This table collects calculated density and formation energy for 16 crystals that contain rubidium. The calculations were carried out in UPET 0.3.1 with PET-OMAD-S.

```
crystal                     density (g/cm³)  formation energy (eV/atom)
RbK2Cl3 (Immm)                        2.339                     −1.9782
RbN2 (I4/mmm)                         2.888                     −0.2031
RbGeCl3 (P2_1/m)                      2.907                     −1.3469
RbSn2PCl6 (P4/mmm)                    3.139                     −0.5982
Rb5NaSe3 (P-62m)                      3.166                     −0.9075
RbNa3Br4 (Pm-3m)                      3.187                     −1.6388
Rb6Te2Se (Immm)                       3.318                     −1.0028
Rb2TiBr2Cl4 (Imm2)                    3.353                     −1.7877
Rb2S (P6_3/mmc)                       3.548                     −0.9742
CsRb2Cl3 (P-3m1)                      3.674                     −1.9523
RbSnBr3 (cubic perovskite)            3.892                     −1.2751
RbLaS2 (R-3m)                         4.028                     −1.7865
CsRbSnIBr5 (Imm2)                     4.446                     −1.3103
CsRbTiI3Br3 (C2)                      4.497                     −1.4502
Rb2Zr2Au2PN3 (Fmm2)                   5.462                     −0.5360
RbLuTe2 (R-3m)                        6.081                     −1.1584
```

For these crystals, the density and the formation energy seem to vary independently of each other.